For 8 sheets that contain chlorine, we calculated ionisation energy, electron affinity and minimum direct gap with LDA, using GPAW 26.7.0. The results are given in the following table. The crystal structures used here had been relaxed beforehand with r2SCAN+D3(BJ).

| crystal | form | ionisation energy (eV) | electron affinity (eV) | minimum direct gap (eV) |
|---|---|---|---|---|
| Cd3Br4Cl2 | 2 layers | 7.546 | 4.4 | 3.2 |
| AlCl3 | 2 layers | 7.655 | 2.3 | 5.4 |
| BeCl2 | 2 layers | 7.770 | 1.7 | 6.5 |
| MgCl2 | single layer | 7.852 | 3.4 | 4.4 |
| AlClO | single layer | 7.989 | 2.2 | 6.1 |
| ScAlCl6 | 2 layers | 8.162 | 4.5 | 3.6 |
| CdCl2 | parallel, Cl over Cl | 8.192 | 4.4 | 3.7 |
| YCl3 | single layer | 8.429 | 3.7 | 4.8 |

- The electron affinity and the minimum direct gap tend to move in opposite directions: a larger electron affinity usually comes with a smaller minimum direct gap.
- Against this trend, ScAlCl6 has a larger electron affinity than Cd3Br4Cl2 (4.5 eV versus 4.4 eV), and still the minimum direct gap of ScAlCl6 is larger: 3.6 eV against 3.2 eV.
- The minimum direct gap ranges from 3.2 eV for Cd3Br4Cl2 to 6.5 eV for BeCl2.